# Crystals of space group R3m: volume per atom, density and density of states near the Fermi level

This memo covers 17 crystals of space group R3m. Their volume per atom, density and density of states near the Fermi level were calculated with CP2K using LDA, and the results are tabulated below. Mean atomic mass is included for reference. It is set by the formula and is not a calculated quantity.

```
crystal    mean atomic mass (u)  volume per atom (Å³)  density (g/cm³)  DOS within 0.2 eV of the Fermi level (states/eV per atom)
ZrTiTe2N                  81.66                  19.4              7.0                                                        0.4
SnBi2P2I2                121.77                  27.9              7.2                                                        0.6
GaSbTe3                  114.86                  28.4              6.7                                                        0.3
ZnSiPbS4                  61.27                  21.5              4.7                                                        0.2
KTiPI                     61.21                  25.0              4.1                                                        0.6
In2PN                     68.66                  19.8              5.8                                                        0.1
Ga2Ge2Te5                102.52                  26.0              6.6                                                        0.3
Sc2Ge2Te5                 97.02                  27.2              5.9                                                        0.2
MnZnTe2                   93.88                  28.5              5.5                                                        0.2
GeSnC3                    45.47                  12.0              6.3                                                        0.1
In4SbP2N                  82.12                  24.3              5.6                                                        0.1
CdSnS3                    65.46                  20.5              5.3                                                        0.2
NiSe                      68.83                  14.9              7.7                                                        0.5
VSnBC                     48.12                  12.2              6.5                                                        0.6
TiN                       30.94                   9.2              5.6                                                        0.2
CdSiSb2                   96.00                  29.9              5.3                                                        0.3
Ga3In2Sb5                104.76                  30.2              5.8                                                        0.0
```

The largest volume per atom belongs to Ga3In2Sb5 (30.2 Å³) and the smallest to TiN (9.2 Å³). The data suggest that the mean atomic mass is generally higher for crystals with a larger volume per atom. KTiPI and ZrTiTe2N are an exception: the volume per atom of KTiPI is larger (25.0 Å³ against 19.4 Å³), but its mean atomic mass of 61.21 u is lower than that of ZrTiTe2N (81.66 u). For the 4 entries that contain antimony, the mean volume per atom is 28.2 Å³. The remaining entries have a mean of 20.3 Å³. LDA usually gives volumes slightly smaller than measured, and hence densities slightly too high. The calculations do not indicate which of these crystals can be made. Some have so far been described only on paper.